Point defects in crystals that contain sulfur: substitution energy and distance to the site's neighbours

The table below lists the substitution energy and distance to the site's neighbours of 8 point defects in crystals that contain sulfur, calculated with SevenNet-0+D3(BJ) in SevenNet.

```
crystal	crystal structure	defect	substitution energy (eV)	mean distance to neighbours (Å)
Sb4SeS5	Cm	Ti-doped, cell of 30 atoms	-3.0	2.49
Sn2SeS3	P3m1	Ti-doped, +1% biaxial strain in the (0001) plane, cell of 24 atoms	-2.5	2.48
Cd8Se3S5	P3m1	Br-doped, cell of 48 atoms	-0.3	2.87
IrS2	Pnma	As-doped, cell of 48 atoms	0.2	2.41
Al2SeS	–	I-doped, sheet, cell of 36 atoms	0.3	2.73
TiSnSeS3	P3m1	Sb-doped, +1.6% biaxial strain in the (0001) plane, cell of 24 atoms	1.3	2.76
WS2	P6_3/mmc	Ir-doped, cell of 24 atoms	2.0	2.42
ZrHf2Se3S3	P3m1	As-doped, cell of 36 atoms	2.3	2.70
```

The distance to the site's neighbours ranges from 2.41 Å for As-doped IrS2 up to 2.87 Å for Br-doped Cd8Se3S5. In this table, the distance to the site's neighbours and the substitution energy show no clear relation to each other.

The defect energies are for neutral defects, with atoms exchanged with the pure elements.